**The electron affinity and minimum direct gap of films that contain selenium**

Using GPAW at the PBE0@PBE level, the electron affinity and minimum direct gap were worked out for 12 films that contain selenium, as the table shows. Before these calculations, the crystal structures had been relaxed with r2SCAN.

```
crystal           crystal structure    film  electron affinity (eV)  minimum direct gap (eV)
Rb2Se(110)             antifluorite  11.5 Å                     1.3                    3.142
SrSe(110)                 rock salt  13.2 Å                     1.7                    3.466
CaSe(110)                 rock salt   6.2 Å                     2.1                    2.886
Pb2SeS(100)                  Pmn2_1   8.6 Å                     2.9                    2.426
Mg3SnPb2Se6(010)               C2/m  12.4 Å                     3.0                    2.008
Cd2TeSe(11-20)                 P3m1   4.5 Å                     3.0                    3.634
Lu2Se3(010)                    Immm   5.5 Å                     3.1                    3.669
MgCdSeS(11-20)                 P3m1  10.4 Å                     3.3                    3.543
NaInSe2(11-20)                 R-3m   9.9 Å                     3.4                    2.563
Mg5Te3Se2(100)                 C2/m  18.3 Å                     3.4                    2.549
ZnCd2Te2Se(010)                Imm2   8.8 Å                     3.5                    2.577
CdSe(110)               zinc blende   6.5 Å                     3.6                    2.978
```

There was no obvious pattern connecting the electron affinity to the minimum direct gap in this set. The largest electron affinity belonged to CdSe(110) (3.6 eV), the smallest to Rb2Se(110) (1.3 eV).